# Computed Young's modulus, maximum zone-centre phonon frequency without LO shift, minimum optical phonon frequency and density of crystals of four elements

Listed below are 12 crystals of four elements together with their Young's modulus, maximum zone-centre phonon frequency without LO shift, minimum optical phonon frequency and density. These quantities were computed with PET-OMAD-S, and the calculations were run in UPET.

| crystal | Young's modulus (GPa) | max. phonon at Γ, no LO shift (cm⁻¹) | min. optical phonon at Γ (cm⁻¹) | density (g/cm³) |
|---|---|---|---|---|
| In4SbAs2P (I-42m) | 65 | 306.78 | 50 | 5.47 |
| AlGa2In2As5 (Imm2) | 76 | 355.87 | 43 | 5.14 |
| Zn7CdTe2S6 (P3m1) | 70 | 334.45 | 24 | 4.81 |
| NaTl2RhF6 (Fm-3m) | 48 | 533.60 | 24 | 7.06 |
| Ga4Sb2AsP (R3m) | 77 | 336.53 | 37 | 5.25 |
| Ti2VC2N (P-3m1) | 447 | 704.75 | 198 | 5.51 |
| YAl2GaN4 (P-42m) | 130 | 684.20 | 146 | 4.50 |
| AlIn3Sb3P (P3m1) | 57 | 307.58 | 29 | 5.18 |
| Sn5Pb5Te4S6 (Cm) | 45 | 202.00 | 19 | 6.95 |
| AlTlAsP (R3m) | 75 | 403.41 | 46 | 5.63 |
| Al2GaAsP2 (I-4m2) | 103 | 430.54 | 88 | 3.41 |
| AlGa4In3As8 (Pm) | 77 | 353.50 | 33 | 5.25 |

Crystals with a higher maximum zone-centre phonon frequency without LO shift generally have a higher Young's modulus as well, although the relation is not strict. NaTl2RhF6 and Ga4Sb2AsP do not follow the tendency. The maximum zone-centre phonon frequency without LO shift is 533.60 cm⁻¹ for NaTl2RhF6 and 336.53 cm⁻¹ for Ga4Sb2AsP, so higher for NaTl2RhF6, while the Young's modulus of NaTl2RhF6 (48 GPa) is lower than that of Ga4Sb2AsP (77 GPa). The highest maximum zone-centre phonon frequency without LO shift in the table belongs to Ti2VC2N, with 704.75 cm⁻¹. The lowest maximum zone-centre phonon frequency without LO shift is that of Sn5Pb5Te4S6, with 202.00 cm⁻¹.